## Calculated densities of states near the Fermi level for crystals that contain germanium

The values in the following table are the densities of states near the Fermi level of 19 crystals that contain germanium. I obtained them from AM05 calculations carried out in Quantum ESPRESSO. The structures used here had been relaxed beforehand with PBEsol, not with the method of the calculations themselves. I did not calculate the mean atomic mass: it follows from the formula alone.

| crystal | structure | mean atomic mass (u) | DOS within 0.2 eV of the Fermi level (states/eV per atom) |
|---|---|---|---|
| Nb3Co3SiGe2 | P-62m | 70 | 0.847 |
| Ti3Co3SiGe2 | P-62m | 55 | 0.827 |
| AlFe6Ge2 | P-62m | 56 | 0.818 |
| Cr3Ge | Pm-3n | 57 | 0.740 |
| Hf3Co3SiGe2 | P-62m | 98 | 0.700 |
| Ti2SiGe | Pmmm | 49 | 0.591 |
| Fe6Ge2B | P-62m | 55 | 0.526 |
| Ti4Si3Ge | P2/m | 44 | 0.519 |
| Mo3Ge | Pm-3n | 90 | 0.517 |
| TiPdGe | P-62m | 76 | 0.483 |
| IrRuSiGe | P4mm | 99 | 0.466 |
| Ta4Si3Ge | Pmmm | 110 | 0.415 |
| PtGe4 | P4/nbm | 97 | 0.396 |
| Co2Ni2SiGe3 | Pm | 60 | 0.379 |
| CaNiGeH | P4/nmm | 43 | 0.358 |
| NiGe | Pnma | 66 | 0.300 |
| SiGe4C3 | P3m1 | 44 | 0.268 |
| Pd2SiGe | P2_1/m | 78 | 0.257 |
| HgGe4S5 | I4/mmm | 65 | 0.162 |

Of the crystals listed, Nb3Co3SiGe2 has the highest density of states near the Fermi level, 0.847 states/eV per atom, and HgGe4S5 the lowest, 0.162 states/eV per atom. I find no clear connection between density of states near the Fermi level and mean atomic mass among these crystals. With densities of states near the Fermi level of 0.526 states/eV per atom and 0.517 states/eV per atom, Fe6Ge2B and Mo3Ge are almost alike in this respect. Their mean atomic masses, 55 u and 90 u, are not. The 4 crystals that contain cobalt have a mean density of states near the Fermi level of 0.688 states/eV per atom. The others average 0.454 states/eV per atom.